For 11 crystals of four elements, this entry gives bulk modulus, minimum optical phonon frequency, Young's modulus and longitudinal speed of sound as obtained from MACE-MPA-0 calculations in MACE.

| crystal | structure | bulk modulus (GPa) | min. optical phonon at Γ (cm⁻¹) | Young's modulus (GPa) | longitudinal speed of sound (km/s) |
|---|---|---|---|---|---|
| NbCrSiC | Pmm2 | 215.30 | 120.36 | 174.1 | 6.9 |
| Co3PdSiGe | Pmma | 188.89 | -67.18 | 177.2 | 5.7 |
| Ti2MoSi4Ge2 | C222 | 170.54 | 150.83 | 289.9 | 7.6 |
| Mn2CdSnO6 | R3 | 158.25 | 77.67 | 128.1 | 6.0 |
| ScAl3In2N6 | P3m1 | 157.65 | 46.37 | 164.2 | 7.2 |
| Ba3HfPb2O9 | P4/mmm | 117.71 | 49.47 | 165.3 | 5.1 |
| BaMg2Hg3O6 | C2/m | 68.12 | 33.80 | 67.1 | 3.7 |
| InBiC3N6 | R3c | 65.82 | 50.66 | 45.6 | 4.6 |
| GaIn3As3N | Pmm2 | 64.09 | 39.59 | 60.3 | 4.1 |
| TiZnCu2Te4 | Aem2 | 41.62 | 33.71 | 31.3 | 3.2 |
| Ba2ZnBiAs | Ima2 | 31.70 | 38.44 | 38.1 | 2.9 |

A higher Young's modulus goes, on the whole, with a higher bulk modulus. Ti2MoSi4Ge2 runs against this tendency: its Young's modulus of 289.9 GPa is higher than that of NbCrSiC (174.1 GPa), yet its bulk modulus, 170.54 GPa, is lower than the 215.30 GPa of NbCrSiC. Also at odds with the tendency is Ba3HfPb2O9 relative to Mn2CdSnO6. Its Young's modulus (165.3 GPa) is higher than that of Mn2CdSnO6 (128.1 GPa), and still its bulk modulus (117.71 GPa) is lower than the value for Mn2CdSnO6 (158.25 GPa). A mean Young's modulus of 213.7 GPa holds for the 3 crystals that contain silicon. For the remaining crystals it is 87.5 GPa. Ti2MoSi4Ge2 shows the highest Young's modulus in the table (289.9 GPa), while TiZnCu2Te4 shows the lowest (31.3 GPa). In the phonon table, a negative frequency denotes an imaginary mode. Such a mode shows that the structure is not stable in this form.